The table that follows reports the density of states near the Fermi level and change in volume per atom of 10 point defects in crystals that contain aluminium, each calculated with PBE in VASP 6.6.1.

```
crystal      crystal structure                                                             defect  DOS within 0.4 eV of the Fermi level (states/eV per atom)  change in volume (%)
ZnAl4Cu                   I422                                         Cd-doped, cell of 24 atoms                                                        0.3                  4.32
Al2NiCu                 P4/mmm                                         Cd-doped, cell of 32 atoms                                                        0.2                  2.67
Li3Al2                    R-3m                                         Pb-doped, cell of 35 atoms                                                        0.2                  2.06
NbAl6Mo                 P4/mmm                                         Sn-doped, cell of 32 atoms                                                        0.4                  1.71
Ti3Nb3Al2C4              P-3m1                                                             25% Zn                                                        0.4                  0.05
AlCu2Ag                   P2/m                                                           12.5% Au                                                        0.3                 -0.08
Al5InAs6                 P-3m1                                         Si-doped, cell of 36 atoms                                                        0.3                 -0.12
AlNi                    P4/mmm  Fe-doped, −1% biaxial strain in the (001) plane, cell of 32 atoms                                                        0.5                 -0.12
AlCo3Pt2                  P2/m                                                             25% Zn                                                        1.1                 -1.67
Ca3Hf3Al2C2              P-4m2                                                            16.7% W                                                        0.5                 -2.70
```

Among these crystals, Cd-doped ZnAl4Cu has the largest change in volume per atom at 4.32 %, while Ca3Hf3Al2C2 with 16.7% W has the smallest at -2.70 %. The change in volume per atom and the density of states near the Fermi level largely run against each other, so a larger change in volume per atom mostly comes with a lower density of states near the Fermi level. Compare Sn-doped NbAl6Mo with Si-doped Al5InAs6. The change in volume per atom is larger for Sn-doped NbAl6Mo (1.71 % against -0.12 %), but the density of states near the Fermi level of Sn-doped NbAl6Mo is higher (0.4 states/eV per atom against 0.3 states/eV per atom). Averaged over the 3 crystals that contain copper, the change in volume per atom is 2.30 %, compared with -0.11 % for the remaining ones.